### Table of point defects in crystals that contain aluminium with maximum shift of a host atom, outward shift of the neighbours and defect formation energy

Below are 16 point defects in crystals that contain aluminium. Their maximum shift of a host atom, outward shift of the neighbours and defect formation energy were calculated with MACE-MPA-0. The program was MACE.

| crystal | crystal structure | defect | max. shift of a host atom (Å) | mean outward shift of neighbours (Å) | defect formation energy (eV) |
|---|---|---|---|---|---|
| AlGaO3 | C2/m | O vacancy (1-fold site), cell of 29 atoms | 0.286 | 0.159 | 6.20 |
| Al10WMo | P312 | Al vacancy (site 1 of 5), cell of 35 atoms | 0.086 | -0.034 | 1.55 |
| AlBN2 | R3m | B vacancy, cell of 27 atoms | 0.534 | 0.378 | 3.94 |
| Al2H2SO3 | – | O vacancy (site 3 of 3), sheet, cell of 31 atoms | 1.031 | -0.969 | 4.40 |
| Al2NiRu | P4/mmm | Ru vacancy, cell of 31 atoms | 0.052 | -0.027 | 1.85 |
| AlFe3H | Pm-3m | H vacancy, cell of 39 atoms | 0.040 | -0.040 | 0.24 |
| Ti4AlCdC2 | P-6m2 | C-on-Al antisite, cell of 32 atoms | 0.173 | -0.050 | 3.45 |
| TaNb3Al12 | P2/m | Al vacancy (site 2 of 6), cell of 31 atoms | 0.128 | -0.046 | 2.16 |
| Al2Ga3InSb6 | Cm | Sb-on-Ga antisite (site 2 of 2), cell of 36 atoms | 0.214 | 0.199 | 1.04 |
| CsAlO2 | Fd-3m | Al vacancy, cell of 31 atoms | 0.979 | 0.262 | 12.16 |
| Al3GaO6 | Cm | O vacancy (site 2 of 6), cell of 39 atoms | 0.198 | -0.040 | 6.98 |
| AlGa5As3P3 | Cm | Al-on-P antisite (site 3 of 3), cell of 36 atoms | 0.084 | 0.077 | 1.84 |
| GaAlAs2 | P-4m2 | As-on-Ga antisite, cell of 32 atoms | 0.056 | 0.056 | 1.53 |
| TiTa2NbAl12 | Pmmm | Ta-on-Al antisite (site 6 of 6), cell of 32 atoms | 0.036 | 0.007 | 1.37 |
| AlCu | R-3m | Al-on-Cu antisite, cell of 32 atoms | 0.076 | 0.023 | 0.12 |
| Ti3Ta3Al2C4 | P3m1 | C vacancy (site 2 of 4), cell of 47 atoms | 0.042 | 0.030 | 2.29 |

In this table the maximum shift of a host atom and the outward shift of the neighbours show no clear relation. The defect energies assume neutral defects. They also assume that atoms go to or come from the pure elements.